**A computational survey of work function, surface energy and mean nearest-neighbour distance in films with (100) faces**

For 9 films with (100) faces, the work function, surface energy and mean nearest-neighbour distance given below were computed with VASP at the PBE level.

| crystal | crystal structure | film | work function (eV) | surface energy (J/m²) | mean nearest-neighbour distance (Å) |
|---|---|---|---|---|---|
| CoB(100) | Pnma | 12.9 Å | 4.302 | 3.031 | 1.940 |
| TaNbN2(100) | Imm2 | 5.9 Å | 4.188 | 2.895 | 2.115 |
| AlNi2As(100) | Pmn2_1 | 5.3 Å | 4.701 | 1.428 | 2.356 |
| NiPtSiGe(100) | P2_1 | 9.7 Å | 4.664 | 0.608 | 2.410 |
| Ni3Pd2(100) | C2/m | 7.4 Å | 4.878 | 1.821 | 2.519 |
| LaAlNiSb(100) | Pmn2_1 | 4.2 Å | 4.504 | 0.756 | 2.523 |
| Ni3Sn(100) | Pmmn | 6.4 Å | 4.727 | 1.389 | 2.569 |
| RuSb2(100) | Pnnm | 9.0 Å | 4.551 | 1.594 | 2.592 |
| Cs2ZrAsP(100) | Immm | 7.8 Å | 2.850 | 0.247 | 2.944 |

Among the crystals considered, Cs2ZrAsP(100) has the largest mean nearest-neighbour distance (2.944 Å), while CoB(100) has the smallest (1.940 Å). With some exceptions, the crystals with a higher surface energy show a smaller mean nearest-neighbour distance. A counterexample is given by RuSb2(100) and NiPtSiGe(100). With a surface energy of 1.594 J/m², RuSb2(100) exceeds NiPtSiGe(100) (0.608 J/m²) in this respect, but its mean nearest-neighbour distance, 2.592 Å, is larger than the 2.410 Å found for NiPtSiGe(100).